Each of the 7 aluminium-doped crystals in the table has its substitution energy and density of states near the Fermi level from a calculation with r2SCAN+rVV10, run in the unnamed plane-wave code.

| crystal | crystal structure | defect | substitution energy (eV) | DOS within 0.4 eV of the Fermi level (states/eV per atom) |
|---|---|---|---|---|
| CoPdO2 | R-3m | Al-doped, cell of 28 atoms | -4.635 | 0.16 |
| Fe | fcc | Al-doped, cell of 27 atoms | -0.850 | 0.81 |
| In2Ni3Se2 | R-3m | Al-doped, cell of 28 atoms | 0.172 | 0.42 |
| Ti2GaN | P6_3/mmc | Al-doped, cell of 32 atoms | 0.215 | 0.41 |
| ThRh2Si2 | I4/mmm | Al-doped, cell of 25 atoms | 0.494 | 0.49 |
| Ni2Si3 | P6_3/mmc | Al-doped, cell of 30 atoms | 1.859 | 0.26 |
| Fe2B | I4/mcm | Al-doped, cell of 24 atoms | 1.915 | 0.47 |

The density of states near the Fermi level does not follow the substitution energy in any clear way within this set. Al-doped Fe has the highest density of states near the Fermi level in the table, 0.81 states/eV per atom, and Al-doped CoPdO2 has the lowest, at 0.16 states/eV per atom. All defects are taken as neutral. Their energies are given for atoms exchanged with the pure elements.